Below are 17 crystals of space group I4/mmm. We calculated their density, volume per atom and formation energy with WC, using GPAW 26.7.0. The mean atomic mass does not come from the calculations. You can get it from the formula alone.

| crystal | density (g/cm³) | volume per atom (Å³) | mean atomic mass (u) | formation energy (eV/atom) |
|---|---|---|---|---|
| Pb3Te2Se | 8.4 | 31.66 | 159.30 | -0.4040 |
| LaAu2Ge2 | 10.9 | 20.61 | 135.62 | -0.6590 |
| Sn3Te2Se | 6.5 | 29.42 | 115.05 | -0.3227 |
| Cd3Te2Se | 7.3 | 25.42 | 111.90 | -0.3129 |
| TaAl2Pt | 11.4 | 15.61 | 107.50 | -0.3048 |
| Ge3Te2Se | 6.3 | 24.36 | 92.01 | -0.1312 |
| LaCu2Ge2 | 7.7 | 17.73 | 82.25 | -0.5972 |
| LaFe2As2 | 7.9 | 16.91 | 80.09 | -0.7159 |
| TaAl2Cu | 8.1 | 15.24 | 74.61 | -0.0097 |
| SrCu2Ge2 | 6.6 | 18.16 | 71.99 | -0.4117 |
| TiTaAl2 | 7.3 | 16.04 | 70.70 | -0.3348 |
| Al2Mo | 5.5 | 15.17 | 49.97 | -0.0936 |
| K4Br2O | 2.5 | 30.91 | 47.46 | -1.5324 |
| K2Na2Br2O | 2.6 | 27.77 | 42.85 | -1.4515 |
| Na4Br2O | 2.9 | 21.60 | 38.25 | -1.5012 |
| Al2Fe | 4.8 | 12.58 | 36.60 | -0.3806 |
| Cu2CN2 | 4.6 | 12.01 | 33.42 | 0.3965 |

Of all crystals in the table, TaAl2Pt has the highest density (11.4 g/cm³). K4Br2O has the lowest density (2.5 g/cm³). As a rule, a higher density comes with a higher mean atomic mass. There may be exceptions.

Take TaAl2Cu and Sn3Te2Se. The density of TaAl2Cu is higher (8.1 g/cm³ vs. 6.5 g/cm³), but its mean atomic mass is lower (74.61 u vs. 115.05 u). This goes against the trend. Density is the mean atomic mass over the volume per atom. For Sn3Te2Se the volume per atom is 29.42 Å³. For TaAl2Cu it is 15.24 Å³. The extra room makes Sn3Te2Se less dense, although its atoms are heavier. There is a further exception. TiTaAl2 has a higher density than Ge3Te2Se, 7.3 g/cm³ against 6.3 g/cm³. Its mean atomic mass, however, is lower. The values are 70.70 u for TiTaAl2 and 92.01 u for Ge3Te2Se. Ge3Te2Se is less dense than TiTaAl2 because its atoms take up more room (24.36 Å³ against 16.04 Å³). This outweighs their higher mass. Density is mean atomic mass divided by volume per atom. Take the 3 crystals that contain bromine. On average, their density is 2.7 g/cm³. The other crystals average 7.4 g/cm³. Down one group, with all else fixed: Ge3Te2Se 6.3 g/cm³, Sn3Te2Se 6.5 g/cm³, Pb3Te2Se 8.4 g/cm³. The density increases at each step.